For 16 crystals that contain arsenic, we calculated the net spin moments per atom with HSE06, using the unnamed code, and collect the results in the following table. We did not relax the structures again. They had already been relaxed with PBEsol. The mean atomic mass is given for reference. It depends only on the formula and was not computed.

```
crystal     structure  mean atomic mass (u)  net moment per atom (μB)
Mn3As           Pm-3n                    60                       2.6
SmCoAsF        P4/nmm                    76                       1.7
CaTiAsBr         Pmm2                    61                       0.5
Fe3As           Pm-3n                    61                       2.2
Cu2As2O7         C2/m                    35                       0.2
VCuAsO6            Cc                    32                       0.1
BaMn2As2       I4/mmm                    79                       0.0
VAlAsN           P3m1                    42                       0.5
Co3As           Pm-3n                    63                       1.5
CaMnAsBr         Pmm2                    62                       1.3
VCoAsO6            Cc                    31                       0.3
CaTiAsI          Pmm2                    72                       0.5
LaCrAsO        P4/nmm                    70                       0.7
VPb2AsO6       P4/mmm                    64                       0.2
Ce2BeAs2Te      P-6m2                    94                       0.3
VNiAsO6            Cc                    31                       0.2
```

The mean atomic mass does not follow the net spin moment per atom in any obvious way here. The largest net spin moment per atom in the table belongs to Mn3As, with 2.6 μB, and the smallest net spin moment per atom to BaMn2As2, with 0.0 μB. If the table is split into the 6 crystals that contain oxygen and the others, the mean net spin moment per atom is 0.3 μB for the first group and 1.1 μB for the second.